**A table of change in volume per atom and distance to the site's neighbours for point defects in crystals that contain scandium**

We report the change in volume per atom and distance to the site's neighbours of 8 point defects in crystals that contain scandium, calculated at the r2SCAN level with VASP.

| crystal | crystal structure | defect | change in volume (%) | mean distance to neighbours (Å) |
|---|---|---|---|---|
| ScNi2 | cubic Laves | Zr-doped, cell of 24 atoms | 0.26 | 2.876 |
| Y2Sc2InN5 | R3m | Hg-doped, cell of 40 atoms | 0.69 | 2.447 |
| ScInO3 | R-3 | 12.5% Sn | 0.79 | 2.152 |
| YSc2In2N5 | R3m | 16.7% Zr | 0.27 | 2.261 |
| YSc4N5 | I4/m | 20% O | -1.13 | 2.337 |
| Sc4AlN5 | I4/m | Cd-doped, cell of 30 atoms | 1.03 | 2.346 |
| Y2Sc3N5 | Immm | 20% C | 2.39 | 2.379 |
| Sc3ZrN4 | Pm-3m | C-doped, cell of 32 atoms | 0.69 | 2.263 |

Among these crystals, Y2Sc3N5 with 20% C has the largest change in volume per atom (2.39 %) and YSc4N5 with 20% O the smallest (-1.13 %). Here the change in volume per atom and the distance to the site's neighbours appear largely unrelated.